For 7 crystals of space group Pmmm, the lattice parameter b and volume per atom were calculated in LAMMPS with rigid-ion Morse, and the table collects the results. The mean atomic mass followed directly from the chemical formula.

| crystal | mean atomic mass (u) | b (Å) | volume per atom (Å³) |
|---|---|---|---|
| Mg2ZnO3 | 27 | 4.2168 | 9.37 |
| Sr4ZrTi3O12 | 39 | 5.5925 | 12.67 |
| BaSrTiSnO6 | 49 | 5.6762 | 13.08 |
| TiSi3O8 | 22 | 6.0947 | 8.86 |
| Ge3SnO8 | 39 | 6.3456 | 10.03 |
| TiGeO4 | 31 | 6.3653 | 9.92 |
| GeSn3O8 | 46 | 6.5709 | 11.32 |

Where the mean atomic mass was higher, the volume per atom was usually larger too. One exception was GeSn3O8: its mean atomic mass was higher than that of Sr4ZrTi3O12 (46 u against 39 u), yet its volume per atom was smaller (11.32 Å³ against 12.67 Å³).